## Calculated density and minimum optical phonon frequency of crystals that contain oxygen

The following table contains calculated density and minimum optical phonon frequency for 19 crystals that contain oxygen. The calculations were done with MACE-MPA-0 in MACE 0.3.16.

```
crystal               density (g/cm³)  min. optical phonon at Γ (cm⁻¹)
LiOsSi2O6 (Fm-3m)                5.10                          −279.82
KScNb2O6 (P4/mmm)                4.67                          −272.98
LuSc2Al3O9 (Cmmm)                5.54                          −271.67
Sr2TiBiO6 (P4/mmm)               6.07                          −263.52
KScCo2O6 (P4/mmm)                4.64                          −223.03
LuScZr2O7 (Imma)                 6.10                          −189.34
Ti2AlAuO6 (Pmm2)                 4.81                          −154.98
LaYAl2O6 (I-42m)                 5.81                          −138.60
Zr2TiSiO8 (C2/m)                 4.76                          −137.75
CeTeO (half-Heusler)             5.98                          −136.95
HfTaO4 (P-4m2)                  10.71                           −81.38
Y2BiSbO7 (Imma)                  6.60                           −67.37
InCu7O4 (C2/m)                   5.98                            36.90
BaSrSb2O6 (Cm)                   6.08                            49.30
Ca4BiPO (I4mm)                   3.94                            67.62
MgZn3O4 (Cm)                     4.79                           100.24
AlCuO2 (R3m)                     4.40                           101.29
HfSiGe2O8 (C222)                 6.00                           106.78
CuBiO2 (P4mm)                    8.19                           110.85
```

HfTaO4 has the highest density in the table, at 10.71 g/cm³, while the lowest density, 3.94 g/cm³, belongs to Ca4BiPO. I could not identify a clear trend linking the minimum optical phonon frequencies to the densities in this set.

Negative entries in the phonon table stand for imaginary frequencies. Where one appears, I take it to mean that the structure is not stable as given. Whether all of these crystals can be prepared is not something these calculations show. Several exist only as hypothetical structures.